## Calculated maximum gap near the Fermi level and substitution energy across zinc-doped crystals

This table covers 12 zinc-doped crystals. Its columns show the maximum gap near the Fermi level and substitution energy. Each value is the result of a calculation with PBE, done in CP2K 2026.2.

| crystal | crystal structure | defect | max. gap near the Fermi level (eV) | substitution energy (eV) |
|---|---|---|---|---|
| HgSe | P3_221 | Zn-doped, cell of 24 atoms | 0.747 | -0.7 |
| Ag4Br3Cl | Pm-3m | Zn-doped, cell of 32 atoms | 0.445 | 0.3 |
| AlInAs2 | R3m | Zn-doped, −1.2% biaxial strain in the (0001) plane, cell of 28 atoms | 0.447 | 0.3 |
| GaP | zinc blende | Zn-doped, cell of 32 atoms | 1.514 | 0.8 |
| YScInN3 | Imm2 | Zn-doped, cell of 30 atoms | 1.226 | 0.9 |
| Al3Ga3AsP5 | Cm | Zn-doped, cell of 24 atoms | 1.203 | 1.3 |
| Al2AsP | P3m1 | Zn-doped, cell of 36 atoms | 1.659 | 1.3 |
| AlAgSe2 | I-42d | Zn-doped, cell of 32 atoms | 1.079 | 1.4 |
| Al3GaIn2N6 | P3m1 | Zn-doped, cell of 48 atoms | 1.123 | 2.0 |
| LaGaO3 | R-3c | Zn-doped, cell of 30 atoms | 3.171 | 2.7 |
| Li2HfWO6 | R3 | Zn-doped, cell of 40 atoms | 3.015 | 2.9 |
| AlGa2InO6 | R3 | Zn-doped, cell of 40 atoms | 2.120 | 5.6 |

In most cases, the crystal with the higher substitution energy also has the larger maximum gap near the Fermi level. Not every crystal fits. Zn-doped AlAgSe2 has a higher substitution energy than Zn-doped GaP, 1.4 eV against 0.8 eV. Yet its maximum gap near the Fermi level is smaller, 1.079 eV against 1.514 eV.